This table contains 10 crystals that contain phosphorus. Their entropy at 298 K, formation energy, elastic constant C44 and band gap were computed with PBEsol in VASP.

```
crystal       structure  entropy at 298 K (J/(K·mol of atoms))  formation energy (eV/atom)  C44 (GPa)  band gap (eV)
Ir2P       antifluorite                                     30                      −0.434         54          0.000
KSnP             P6_3mc                                     38                      −0.369         17          0.890
Ga3InP4           I-42m                                     28                      −0.344         60          1.329
AlGa2P2N          I-4m2                                     23                      −0.338         68          0.617
AlGa2SbP2          P3m1                                     29                      −0.281         35          0.000
Ga2InAs2P         I-4m2                                     33                      −0.267         47          0.358
Ga3SbP2           I-4m2                                     31                      −0.247         51          0.436
InBPN               R3m                                     17                      −0.226         52          0.000
Al4Sb3P             R3m                                     30                      −0.166         27          0.249
In4SbAs2P           R3m                                     39                      −0.138         22          0.000
```

A general tendency is observed for the entropy at 298 K to fall as the elastic constant C44 rises. The tendency is not followed by Ga3InP4 and InBPN. Although the elastic constant C44 of Ga3InP4 is higher (60 GPa against 52 GPa), its entropy at 298 K is higher than that of InBPN (28 J/(K·mol of atoms) against 17 J/(K·mol of atoms)).

Likewise, Ga2InAs2P is found to have a higher elastic constant C44 than Al4Sb3P, 47 GPa as opposed to 27 GPa, while its entropy at 298 K is nevertheless higher, with 33 J/(K·mol of atoms) for Ga2InAs2P and 30 J/(K·mol of atoms) for Al4Sb3P. The entropy at 298 K ranges from 17 J/(K·mol of atoms) for InBPN to 39 J/(K·mol of atoms) for In4SbAs2P.

Measured band gaps are usually larger than those calculated with PBEsol.